Elastic constant C12 and elastic constant C33 of crystals that contain vanadium

I ran SevenNet-0 calculations in SevenNet for 14 crystals that contain vanadium, and the table gives the resulting elastic constant C12 and elastic constant C33. The mean atomic mass was not a result of the calculations but followed from the formula.

| crystal | C12 (GPa) | mean atomic mass (u) | C33 (GPa) |
|---|---|---|---|
| Sr2ZrVS6 (P-3m1) | 35.58 | 50.98 | 84.48 |
| Ca2VNiO6 (P4/mmm) | 86.97 | 28.58 | 179.51 |
| Ti4V2CN (P-3m1) | 121.43 | 39.92 | 261.08 |
| V2GeSn (R3m) | 132.79 | 73.31 | 96.42 |
| Lu2NbVO8 (I-4) | 134.39 | 51.81 | 206.19 |
| Ti3V3Si2Ge (P-6) | 140.54 | 47.25 | 174.77 |
| ZrHfVO6 (P3m1) | 165.37 | 46.29 | 277.76 |
| V2Ni2N (P4/mmm) | 174.38 | 46.66 | 324.84 |
| ZrVIrSi2 (I-4m2) | 177.88 | 78.11 | 240.87 |
| HfVN2 (P-6m2) | 179.23 | 64.36 | 530.49 |
| Hf2Ti2VN5 (R3m) | 188.48 | 57.37 | 354.44 |
| HfTaVN3 (P-6) | 198.40 | 75.40 | 538.04 |
| ZrVN2 (P-6m2) | 198.85 | 42.55 | 529.09 |
| HfVW2N2 (P4mm) | 274.79 | 104.19 | 506.93 |

HfVW2N2 had the highest elastic constant C12 in the table (274.79 GPa), and Sr2ZrVS6 had the lowest elastic constant C12 (35.58 GPa). There was a general tendency for a higher elastic constant C33 to go with a higher elastic constant C12. This did not hold for Ti4V2CN compared with Ti3V3Si2Ge. With a higher elastic constant C33 of 261.08 GPa against 174.77 GPa, Ti4V2CN still had a lower elastic constant C12, 121.43 GPa against 140.54 GPa. Taking only the 5 crystals that contain hafnium, I got a mean elastic constant C12 of 201.25 GPa. The others gave a mean of 133.65 GPa.